## A table of density and mean nearest-neighbour distance for crystals of space group P3m1 that contain carbon

Using PBE in VASP, we calculated the density and mean nearest-neighbour distance of 7 crystals of space group P3m1 that contain carbon, and the results are listed below. Unlike the other columns, the mean atomic mass comes straight from the formula rather than from the calculations.

| crystal | mean atomic mass (u) | density (g/cm³) | mean nearest-neighbour distance (Å) |
|---|---|---|---|
| Ta3W3C4 | 114.2 | 15.300 | 2.166 |
| Ta2Mo3CN4 | 71.8 | 11.266 | 2.198 |
| TiTaNbC3 | 59.6 | 9.072 | 2.209 |
| TaSi2C3 | 45.5 | 6.417 | 1.947 |
| VWSi2C4 | 42.4 | 6.153 | 1.926 |
| VGaC2 | 36.2 | 4.873 | 1.932 |
| NbSi3C4 | 28.2 | 4.071 | 1.926 |

Crystals with a higher density tend to have a larger mean nearest-neighbour distance as well, though there are exceptions. Exceptions exist. For Ta3W3C4, the density is 15.300 g/cm³ and the mean nearest-neighbour distance 2.166 Å, for TiTaNbC3 they are 9.072 g/cm³ and 2.209 Å, so the density of Ta3W3C4 is higher while its mean nearest-neighbour distance is smaller. The volumes from PBE are usually slightly larger than measured, so the densities here are likely slightly low.